Results for point defects in crystals that contain aluminium: defect formation energy and outward shift of the neighbours

The table below lists the defect formation energy and outward shift of the neighbours of 13 point defects in crystals that contain aluminium, as they were calculated with PBEsol in VASP.

\begin{tabular}{lrrrr}
\hline
crystal & crystal structure & defect & defect formation energy (eV) & mean outward shift of neighbours (Å) \\
\hline
Al2InSb3 & I-4m2 & In vacancy, cell of 29 atoms & 2.289 & -0.467 \\
AlGa5As2N4 & P3m1 & As vacancy (next to 3 Al and 1 Ga), cell of 35 atoms & -0.890 & -0.394 \\
Al4SbAs2P & Pmm2 & P-on-Sb antisite, cell of 32 atoms & -0.925 & -0.209 \\
Al8CuPtW2 & P4/mmm & W vacancy (next to 8 Al and 2 Pt), cell of 23 atoms & 2.281 & -0.043 \\
InAlSb2 & P3m1 & In-on-Sb antisite (next to 3 Al and 1 In), cell of 36 atoms & 1.694 & -0.034 \\
Al2SiO5 & P-1 & O vacancy (site 5 of 10), cell of 31 atoms & 6.963 & -0.019 \\
TiNbAl6 & C2/m & Al vacancy (next to 8 Al, 2 Nb and 2 Ti), cell of 23 atoms & 2.540 & -0.017 \\
AlPt3 & I4/mcm & Al vacancy, cell of 31 atoms & 1.215 & -0.017 \\
Al2SbAs & P3m1 & Al-on-As antisite, cell of 36 atoms & 3.097 & 0.039 \\
AlIn2Sb2N & P3m1 & Al vacancy, cell of 23 atoms & 2.622 & 0.043 \\
Ti2AlCu & P4/mmm & Ti-on-Cu antisite, cell of 32 atoms & 0.930 & 0.044 \\
Al3CuPt & P3m1 & Al-on-Cu antisite, cell of 30 atoms & 1.387 & 0.058 \\
AlGaAsN & P3m1 & Al vacancy, cell of 35 atoms & 0.674 & 0.507 \\
\hline
\end{tabular}

The defect formation energy and the outward shift of the neighbours did not show any clear connection here.

The defects were neutral, and their energies referred to atoms exchanged with the pure elements.